## Maximum gap near the Fermi level and maximum shift of a host atom for a set of point defects in crystals that contain aluminium

For 9 point defects in crystals that contain aluminium, the maximum gap near the Fermi level and maximum shift of a host atom were calculated with PBEsol in Quantum ESPRESSO 7.5, and the results are collected in the table.

| crystal | crystal structure | defect | max. gap near the Fermi level (eV) | max. shift of a host atom (Å) |
|---|---|---|---|---|
| AlGaO3 | R3 | Ga vacancy (6-fold site), cell of 39 atoms | 3.836 | 0.5 |
| Zn2Al3GaO8 | R-3m | Al vacancy, cell of 27 atoms | 2.955 | 0.2 |
| GaAlN2 | P-4m2 | H interstitial, cell of 33 atoms | 2.663 | 0.3 |
| AlB3N4 | Amm2 | B vacancy (site 1 of 2), cell of 47 atoms | 2.491 | 0.3 |
| Al2B4PN5 | C222 | O interstitial, cell of 25 atoms | 2.065 | 0.7 |
| ScAlInN3 | P3m1 | Al-on-In antisite, cell of 24 atoms | 1.562 | 0.1 |
| Al2AsP | R3m | P vacancy, +1.2% biaxial strain in the (0001) plane, cell of 27 atoms | 0.986 | 0.6 |
| GaAlP2 | R3m | O interstitial, +4.5% biaxial strain in the (0001) plane, cell of 29 atoms | 0.826 | 0.5 |
| AlGaInN3 | Imm2 | In vacancy, cell of 29 atoms | 0.766 | 0.1 |

The maximum gap near the Fermi level ranges from 0.766 eV for the In vacancy in AlGaInN3 to 3.836 eV for the Ga vacancy in AlGaO3. Knowing the maximum shift of a host atom of a crystal in this table says little about its maximum gap near the Fermi level. On average, the maximum gap near the Fermi level is 1.292 eV for the 3 crystals that contain phosphorus and 2.379 eV for the rest.